**Calculated maximum zone-centre phonon frequency without LO shift and lattice parameter a for crystals with the wurtzite structure**

Here are 6 crystals with the wurtzite structure with their maximum zone-centre phonon frequency without LO shift and lattice parameter a. The values come from PET-OMAD-S calculations run in UPET.

```
crystal	max. phonon at Γ, no LO shift (cm⁻¹)	a (Å)
AlN	712	3.1138
NbN	575	3.1366
TaN	625	3.1233
WN	784	2.8708
GeSn	226	4.3026
CuSe	226	3.7647
```

The largest lattice parameter a belongs to GeSn (4.3026 Å), the smallest to WN (2.8708 Å). Maximum zone-centre phonon frequency without LO shift and lattice parameter a tend to move in opposite directions here. The crystals with a higher maximum zone-centre phonon frequency without LO shift mostly show a smaller lattice parameter a.